## Band gap, mean nearest-neighbour distance, surface energy and ionisation energy in films that contain lead

The table lists the band gap, mean nearest-neighbour distance, surface energy and ionisation energy of 9 films that contain lead, calculated with LDA in Quantum ESPRESSO.

| crystal | crystal structure | film | band gap (eV) | mean nearest-neighbour distance (Å) | surface energy (J/m²) | ionisation energy (eV) |
|---|---|---|---|---|---|---|
| PbF2(111) | fluorite | 17.0 Å | 4.05 | 2.454 | 0.328 | 6.7 |
| PbS(001) | rock salt | 14.6 Å | 0.57 | 2.797 | 0.344 | 4.4 |
| Pb2TeSe(11-20) | R-3m | 4.4 Å | 1.17 | 2.841 | 0.346 | 4.9 |
| Pb2SeS(010) | C2/m | 4.2 Å | 1.53 | 2.715 | 0.350 | 5.0 |
| Pb5SeS4(100) | I4/mmm | 8.3 Å | 1.02 | 2.726 | 0.438 | 4.7 |
| SnPb4Se5(100) | I4/mmm | 8.5 Å | 0.67 | 2.812 | 0.443 | 4.7 |
| WPbO4(001) | I4_1/a | 8.7 Å | 2.72 | 1.906 | 0.464 | 7.0 |
| PbClF(100) | P4/nmm | 10.0 Å | 3.34 | 2.563 | 0.479 | 6.5 |
| ZrPbS3(010) | Pnma | 5.6 Å | 1.44 | 2.466 | 0.812 | 5.7 |

- PbF2(111) has the largest band gap in the table (4.05 eV), and PbS(001) has the smallest band gap (0.57 eV).
- In general, the ionisation energy increases with the band gap, though not in every case.
- PbF2(111) and WPbO4(001) go against this. PbF2(111) has the larger band gap (4.05 eV against 2.72 eV), yet its ionisation energy, 6.7 eV, is lower than that of WPbO4(001), 7.0 eV.
- A mean band gap of 1.10 eV holds for the 4 crystals that contain selenium. The rest average 2.42 eV.